**Table of mean nearest-neighbour distance, formation energy, density of states near the Fermi level and band gap for crystals that contain tellurium**

Below are the mean nearest-neighbour distance, formation energy, density of states near the Fermi level and band gap of 10 crystals that contain tellurium, all calculated with r2SCAN using VASP 6.6.1.

```
crystal       structure  mean nearest-neighbour distance (Å)  formation energy (eV/atom)  DOS within 0.2 eV of the Fermi level (states/eV per atom)  band gap (eV)
Sb2As2Te3Se3         Pm                                 2.68                        0.05                                                      0.119           0.00
LaGa3Te4           I422                                 2.92                       -0.63                                                      0.361           0.00
Cd3TeSe2          P-3m1                                 2.89                       -0.54                                                      0.164           0.00
GaAuTe2           P-3m1                                 2.91                       -0.05                                                      0.430           0.00
Ba2CuTe3            P-6                                 2.80                       -0.99                                                      0.959           0.00
KAsTe2           P4/mbm                                 2.98                       -0.30                                                      0.633           0.00
Nb5Te4             I4/m                                 2.81                       -0.45                                                      0.582           0.00
Zn3TeSe2          P-3m1                                 2.69                       -0.41                                                      0.198           0.00
CdSnTeS             R3m                                 2.88                       -0.40                                                      0.049           0.00
VPdTe2S2           P2/m                                 2.45                       -0.42                                                      0.604           0.00
```

The mean nearest-neighbour distance is largest for KAsTe2 (2.98 Å) and smallest for VPdTe2S2 (2.45 Å). The mean nearest-neighbour distance does not follow the density of states near the Fermi level in any clear way here.